## Density, formation energy and volume per atom of crystals of space group P3m1

Calculations with r2SCAN+D3(BJ) in VASP 6.6.1 supplied the density, formation energy and volume per atom shown for the 12 crystals of space group P3m1 in this table. The mean atomic mass in the table is not a calculated result but follows directly from the chemical formula.

```
crystal	density (g/cm³)	mean atomic mass (u)	formation energy (eV/atom)	volume per atom (Å³)
ZrHfSnTe6	6.7	128.2	-0.723	31.555
VPt2Te3Se3	8.6	117.9	-0.486	22.891
W2TeSe2S	9.1	114.2	-0.530	20.943
Ga2Tl2TeSe3	6.5	114.1	-0.359	28.953
Sn5TeSe8S	5.8	92.3	-0.408	26.528
Pt4SeS7	8.0	90.3	-0.498	18.845
GaTlS2	5.8	84.6	-0.489	24.077
Cd2AsCl	4.8	83.8	-0.473	28.733
Zr2TeSe2S	5.3	83.3	-1.352	26.156
TiMoTe2S2	5.8	77.2	-0.838	22.158
ReMo3Se3S5	6.5	72.6	-0.771	18.675
GeSeS	4.8	61.2	-0.239	21.237
```

Whatever the formation energy, the volume per atom varies without any evident dependence on it in this set. The formation energy ranges from −1.352 eV/atom for Zr2TeSe2S to −0.239 eV/atom for GeSeS. The crystals Pt4SeS7 and GaTlS2 have nearly the same formation energy, −0.498 eV/atom and −0.489 eV/atom, but their volume per atom differs clearly, at 18.845 Å³ and 24.077 Å³. Not all of the crystals listed here are necessarily accessible in practice, since calculations of this kind do not settle that question, and some exist only on paper.